Computed values for crystals that contain lead: volume per atom, density of states at the Fermi level and density

The table below gives the volume per atom, density of states at the Fermi level and density of 15 crystals that contain lead, calculated with PBE in CP2K.

```
crystal             volume per atom (Å³)  DOS at the Fermi level (states/eV per atom)  density (g/cm³)
Sr2SnPbO6 (P4/mmm)                15.184                                         0.08            6.530
Ge7Pb (P3m1)                      26.276                                         0.16            5.653
Si9Pb (R3m)                       22.195                                         0.11            3.441
Sr2NbPbO6 (P4/mmm)                15.428                                         0.09            6.149
GePb2C (R3m)                      26.636                                         0.26            7.778
TiRuPb2O6 (I4/m)                  12.644                                         0.26            8.659
TiNbPb2O6 (P4/mmm)                13.228                                         0.25            8.174
Si2Pb (C2/m)                      26.332                                         0.05            5.536
CdAuPb8 (C222)                    31.378                                         0.42           10.409
Ge5Pb3 (Cm)                       30.947                                         0.20            6.605
HfNbPb2O6 (P4/mmm)                13.927                                         0.41            9.321
WPb2 (P6_422)                     22.848                                         0.82           14.493
Ba2TiPbO6 (P4/mmm)                15.029                                         0.06            6.913
ZrNbPb2O6 (Pmm2)                  14.508                                         0.31            7.949
ZrPbS (P4/nmm)                    22.724                                         0.36            8.050
```

The densities and densities of states at the Fermi level broadly rise together: crystals with a higher density mostly show a higher density of states at the Fermi level. One departure from the tendency involves Ba2TiPbO6 and Ge7Pb. Although Ba2TiPbO6 has the higher density of the two, at 6.913 g/cm³ against 5.653 g/cm³, its density of states at the Fermi level of 0.06 states/eV per atom is lower than the 0.16 states/eV per atom of Ge7Pb. Of the crystals listed, WPb2 has the highest density of states at the Fermi level (0.82 states/eV per atom) and Si2Pb the lowest density of states at the Fermi level (0.05 states/eV per atom).